Calculations with PBE+D3(BJ) in Quantum ESPRESSO 7.5 provided the density of states near the Fermi level and Fermi velocity for the 6 crystals that contain indium in the following table. Structural relaxation preceded the calculations and was done with PBEsol. The mean atomic mass is not a result of the calculations but follows directly from the formula.

```
crystal           mean atomic mass (u)  DOS within 0.2 eV of the Fermi level (states/eV per atom)  mean Fermi velocity (×10⁵ m/s)
InAgTeS (R3m)                       96                                                      0.364                             5.2
InAs (rock salt)                    95                                                      0.556                             8.4
InAuS2 (P3m1)                       94                                                      0.181                             3.9
InSi (rock salt)                    71                                                      0.476                            12.4
InSi (I-4m2)                        71                                                      0.473                            10.3
InSi (wurtzite)                     71                                                      0.447                             8.1
```

Crystals with a higher density of states near the Fermi level mostly have a higher Fermi velocity as well. For InAs and InSi (rock salt), the tendency is reversed. Although InAs has the higher density of states near the Fermi level (0.556 states/eV per atom against 0.476 states/eV per atom), its Fermi velocity of 8.4 ×10⁵ m/s is lower than that of InSi (rock salt), 12.4 ×10⁵ m/s. The density of states near the Fermi level ranges from 0.181 states/eV per atom for InAuS2 to 0.556 states/eV per atom for InAs.